## Maximum shift of a host atom and defect formation energy of oxygen vacancies

The values below are calculated with SevenNet-l3i5 in SevenNet and cover the maximum shift of a host atom and defect formation energy of 12 oxygen vacancies.

```
crystal     crystal structure                                               defect  max. shift of a host atom (Å)  defect formation energy (eV)
ZrHfGe2O8                 I-4            O vacancy (site 2 of 2), cell of 23 atoms                          0.315                          3.78
GaInCu2O4               P-3m1  O vacancy (next to 1 Cu and 3 Ga), cell of 31 atoms                          0.374                          4.28
BaSb2O6                 P-31m                          O vacancy, cell of 26 atoms                          0.130                          4.03
ScAlGa2O6                  Cm  O vacancy (next to 1 Ga and 2 Sc), cell of 29 atoms                          0.835                          4.93
Mg2ZnO3                  Immm            O vacancy (site 2 of 2), cell of 29 atoms                          0.299                          5.64
BaSr2Ti3O9              P-3m1            O vacancy (site 2 of 2), cell of 29 atoms                          0.192                          4.91
La5YO9                   P3m1            O vacancy (site 2 of 9), cell of 44 atoms                          0.249                          6.03
TaNbO5                     Pm            O vacancy (site 4 of 5), cell of 27 atoms                          0.191                          5.39
ScAl2GaO6                  R3            O vacancy (site 1 of 2), cell of 39 atoms                          0.599                          6.66
SrBe3O4                 P-62c            O vacancy (3-fold site), cell of 47 atoms                          0.135                          6.71
LuPO4                I4_1/amd                          O vacancy, cell of 35 atoms                          0.197                          4.97
Hf2TiSnO8                Immm  O vacancy (next to 2 Hf and 1 Sn), cell of 23 atoms                          0.411                          4.88
```

The highest defect formation energy belongs to the O vacancy in SrBe3O4, with 6.71 eV. At the other end, the defect formation energy of the O vacancy in ZrHfGe2O8 is lowest, with 3.78 eV. Knowing the maximum shift of a host atom of a crystal here says little about its defect formation energy. The defect energies describe neutral defects, with atoms exchanged with the pure elements.